The table below holds 8 single layers. Its columns give the band gap, ionisation energy and electron affinity. The values come from calculations with LAK in VASP. Before these calculations, all structures had been relaxed with r2SCAN.

```
crystal        band gap (eV)  ionisation energy (eV)  electron affinity (eV)
ZrMo2O8                  3.8                     9.2                     5.4
In4Te2SeS                1.9                     5.9                     4.0
CrClO                    1.9                     6.7                     4.9
Mo2TeSe3                 1.5                     5.3                     3.8
Pb3Bi2Sb4Te12            1.2                     5.2                     4.0
Cr2AsPS8                 1.1                     6.4                     5.2
PbSb2Te4                 1.0                     5.1                     4.1
CrAsS4                   1.0                     6.4                     5.4
```

A higher ionisation energy usually means a larger electron affinity in this table. The link is a tendency, not an exact one. An exception appears with Mo2TeSe3 and PbSb2Te4. Of the two, Mo2TeSe3 has the higher ionisation energy: 5.3 eV versus 5.1 eV. Its electron affinity, however, is smaller: 3.8 eV versus 4.1 eV. Consider the 4 crystals that contain tellurium. Their ionisation energy averages 5.4 eV. For all other crystals, the average is 7.2 eV. The ionisation energy is highest for ZrMo2O8 (9.2 eV). It is lowest for PbSb2Te4 (5.1 eV).